## A table of surface energy, ionisation energy and mean nearest-neighbour distance for films that contain arsenic

We report the surface energy, ionisation energy and mean nearest-neighbour distance of 17 films that contain arsenic, calculated at the r2SCAN+D3(BJ)-ATM level with the unnamed plane-wave code.

```
crystal           crystal structure    film  surface energy (J/m²)  ionisation energy (eV)  mean nearest-neighbour distance (Å)
AlInSbAs(11-20)                P3m1  19.7 Å                  0.631                   5.022                               2.5421
Ag3AsS4(100)                 Pmn2_1   7.7 Å                  0.418                   5.990                               2.2848
Ga2BSbAs2(11-20)               P3m1   5.8 Å                  0.914                   5.135                               2.2671
Nb2AsP(010)                      Pc  14.3 Å                  2.234                   4.090                               2.5210
Ga2SbAs(11-20)                 P3m1   6.3 Å                  0.630                   5.238                               2.4816
In4AsP3(11-20)                 P3m1  10.5 Å                  0.706                   5.430                               2.5384
CdGeAs2(110)                  I-42d   8.4 Å                  0.679                   5.211                               2.4551
AlGa2As3(100)                  Imm2   6.0 Å                  0.929                   5.373                               2.4324
Al6As5P(10-10)                 P31m  18.1 Å                  0.915                   5.629                               2.4051
Sr2ZnAsP(110)                Cmc2_1   8.2 Å                  1.021                   3.027                               2.5830
AlGa3As2P2(010)                  Cm   5.9 Å                  1.010                   5.522                               2.3623
AlGaIn4As6(010)                  Cm  18.9 Å                  0.717                   5.069                               2.5137
Al3InBAs5(11-20)                R3m   7.9 Å                  0.676                   5.322                               2.3355
Ga2InAs3(100)                  Imm2   6.1 Å                  0.794                   5.186                               2.4662
In2AgAsSe2(100)               I-4m2   8.5 Å                  0.540                   4.696                               2.5800
La5As4P(010)                   Immm  12.2 Å                  0.757                   3.792                               3.0162
BaCd2As2(10-11)               P-3m1  13.9 Å                  0.854                   4.485                               2.7988
```

Across the set, ionisation energy spans 3.027 eV (Sr2ZnAsP(110)) to 5.990 eV (Ag3AsS4(100)). Crystals with a higher ionisation energy tend to have a smaller mean nearest-neighbour distance. An exception is In4AsP3(11-20), whose ionisation energy of 5.430 eV exceeds that of Ga2BSbAs2(11-20) (5.135 eV), yet whose mean nearest-neighbour distance (2.5384 Å) is larger than that of Ga2BSbAs2(11-20) (2.2671 Å).